# Computed minimum direct gap and mean nearest-neighbour distance across a set of crystals of space group Cmcm

Using Quantum ESPRESSO, the minimum direct gap and mean nearest-neighbour distance of the 8 crystals of space group Cmcm collected in this table were computed with PBEsol.

| crystal | minimum direct gap (eV) | mean nearest-neighbour distance (Å) |
|---|---|---|
| InI | 0.94 | 3.208 |
| InBr | 0.95 | 2.990 |
| Ca3VN3 | 1.01 | 2.066 |
| InCl | 1.03 | 2.823 |
| Sc2InN3 | 1.30 | 2.130 |
| Hf3N2O3 | 3.50 | 2.084 |
| Li4ZrO4 | 4.65 | 1.949 |
| NaClO4 | 6.00 | 1.617 |

In most cases, a larger minimum direct gap goes together with a smaller mean nearest-neighbour distance. An exception is Sc2InN3: its minimum direct gap (1.30 eV) is larger than that of Ca3VN3 (1.01 eV), yet its mean nearest-neighbour distance, 2.130 Å, is larger than that of Ca3VN3 (2.066 Å). Splitting the table into the 3 crystals that contain oxygen and the rest gives mean values of minimum direct gap of 4.72 eV and 1.05 eV, respectively. At the upper end of the range of minimum direct gap lies NaClO4 with 6.00 eV, and at the lower end InI with 0.94 eV. Despite nearly equal minimum direct gap (1.01 eV for Ca3VN3, 1.03 eV for InCl), these two crystals differ clearly in mean nearest-neighbour distance (2.066 Å and 2.823 Å).